**Calculated band gaps of crystals that contain germanium**

Here we look at 14 crystals that contain germanium. Their band gaps, as listed below, are results of calculations with PBEsol, performed in Quantum ESPRESSO. All structures had been relaxed beforehand, using PBE. Unlike the other columns, the mean atomic mass does not come from the calculations but from the formula of each crystal. Whether all of these crystals can be made is a question that calculations of this kind do not answer. Some of them exist only on paper.

| crystal | structure | mean atomic mass (u) | band gap (eV) |
|---|---|---|---|
| HfZnCdGeO6 | R3 | 52.49 | 2.256 |
| GeSnO3 | Amm2 | 47.87 | 0.899 |
| Ti4Ni4PtSi2Ge | Pm | 62.51 | 0.000 |
| BaGeO3 | cubic perovskite | 51.59 | 0.000 |
| Si2GeN4 | P2_1/m | 26.40 | 3.443 |
| ScNbGe2O6 | Amm2 | 37.91 | 2.899 |
| Si9Ge5 | R3m | 43.99 | 0.385 |
| NaGe | I4_1/acd | 47.81 | 0.577 |
| MgGe2PbN4 | Cm | 54.10 | 1.241 |
| TaSi2Ge2C | P3m1 | 65.73 | 0.000 |
| Mo5Ge3 | I4/mcm | 87.20 | 0.000 |
| Hf2ZnGeP4 | I-4 | 77.36 | 0.000 |
| GeTe | R3m | 100.11 | 0.502 |
| Ge3Sn | Pmn2_1 | 84.15 | 0.000 |

For HfZnCdGeO6 the mean atomic mass is 52.49 u and for BaGeO3 it is 51.59 u, almost the same value. The band gap, on the other hand, is 2.256 eV for HfZnCdGeO6 and 0.000 eV for BaGeO3. In most cases, a crystal whose mean atomic mass is higher has a band gap that is smaller. Not every crystal fits this picture. For GeTe the mean atomic mass is 100.11 u, which is higher than the 62.51 u of Ti4Ni4PtSi2Ge, but for Ti4Ni4PtSi2Ge the band gap is 0.000 eV, and that of GeTe, 0.502 eV, is larger.